# Calculated density and birefringence of crystals of space group P4_2/mnm

Calculated values (PBEsol, VASP) of the density and birefringence for 11 crystals of space group P4_2/mnm follow.

| crystal | density (g/cm³) | birefringence, extraordinary less ordinary index |
|---|---|---|
| MgP2O6 | 4.2 | 0.047 |
| Ta2ZnO6 | 8.4 | 0.078 |
| ZrO2 | 5.4 | 0.140 |
| MgTa2O6 | 7.8 | 0.103 |
| BeO | 2.9 | -0.014 |
| MgC2 | 2.1 | -0.173 |
| MgO | 2.7 | -0.018 |
| ZnSe | 5.1 | 0.010 |
| CaC2 | 2.1 | -0.071 |
| MgF2 | 3.2 | 0.012 |
| MgNb2O6 | 5.0 | 0.104 |

Of all entries, ZrO2 has the highest birefringence, at 0.140, and MgC2 the lowest, at -0.173. Where the density is higher, the birefringence is mostly higher too.

Compare Ta2ZnO6 with ZrO2: density 8.4 g/cm³ against 5.4 g/cm³, birefringence 0.078 against 0.140. The density of Ta2ZnO6 is higher, yet its birefringence is lower. Likewise, ZnSe and MgP2O6 do not follow the trend. Of the two, ZnSe has the higher density (5.1 g/cm³ against 4.2 g/cm³), while its birefringence, 0.010, is lower than the 0.047 of MgP2O6.